Crystals that contain nitrogen: band gap, c/a ratio and density

For 7 crystals that contain nitrogen, the band gap, c/a ratio and density were calculated with PBE. The calculations were done in the unnamed plane-wave code. The table shows the results. With PBE, calculated band gaps usually come out smaller than measured values.

| crystal | band gap (eV) | c/a | density (g/cm³) |
|---|---|---|---|
| Si3N4 (P6_3/m) | 4.2 | 0.38 | 3.14 |
| Ge3N4 (P6_3/m) | 1.8 | 0.38 | 5.10 |
| GaN (P4_2/mnm) | 1.7 | 0.58 | 5.65 |
| AlN (wurtzite) | 4.0 | 1.60 | 3.20 |
| InN (wurtzite) | 0.0 | 1.62 | 6.66 |
| GaN (wurtzite) | 1.7 | 1.63 | 5.91 |
| W2N (P-3m1) | 0.0 | 1.91 | 17.10 |

In the series AlN 1.60, GaN (wurtzite) 1.63, InN 1.62, one element is replaced by the next one down its group. The c/a ratio rises at some steps and falls at others. Crystals with a larger c/a ratio tend to have a higher density as well. This is a general trend and not a strict rule. The trend does not hold for AlN and Ge3N4. AlN has a c/a ratio of 1.60, while Ge3N4 has 0.38. However, AlN has a density of 3.20 g/cm³, which is lower than the 5.10 g/cm³ of Ge3N4.